Crystals that contain phosphorus: mean nearest-neighbour distance and maximum zone-centre phonon frequency without LO shift

Calculated values, PBE+D3 in CP2K: mean nearest-neighbour distance and maximum zone-centre phonon frequency without LO shift for 15 crystals that contain phosphorus, one row per crystal.

```
crystal    structure  mean nearest-neighbour distance (Å)  max. phonon at Γ, no LO shift (cm⁻¹)
InBPN          P-6m2                                1.980                                   733
In2BP3         I-4m2                                2.321                                   604
GaAlP2          P3m1                                2.373                                   434
Al3AsP2         P3m1                                2.387                                   437
Al2AsP           R3m                                2.399                                   420
Ga3As2P        I-4m2                                2.433                                   344
Al4SbAsP2       Pmm2                                2.442                                   400
Al2SbP           R3m                                2.454                                   412
Ga4SbAs2P      P-42m                                2.464                                   324
Ga2InSbP2       P3m1                                2.495                                   328
In3AsP2         P3m1                                2.585                                   319
In2AsP           R3m                                2.596                                   299
In4SbAs2P      P-42m                                2.654                                   281
Ba2Ag2BiP      P-6m2                                3.008                                   159
LaP        rock salt                                3.009                                   177
```

On the whole the mean nearest-neighbour distance falls as the maximum zone-centre phonon frequency without LO shift rises, with some exceptions. I note Al2SbP as an exception. Against Ga3As2P, it has the higher maximum zone-centre phonon frequency without LO shift (412 cm⁻¹ against 344 cm⁻¹), while its mean nearest-neighbour distance is larger (2.454 Å against 2.433 Å). Of all rows, LaP shows the largest mean nearest-neighbour distance, at 3.009 Å. The smallest mean nearest-neighbour distance belongs to InBPN, at 1.980 Å.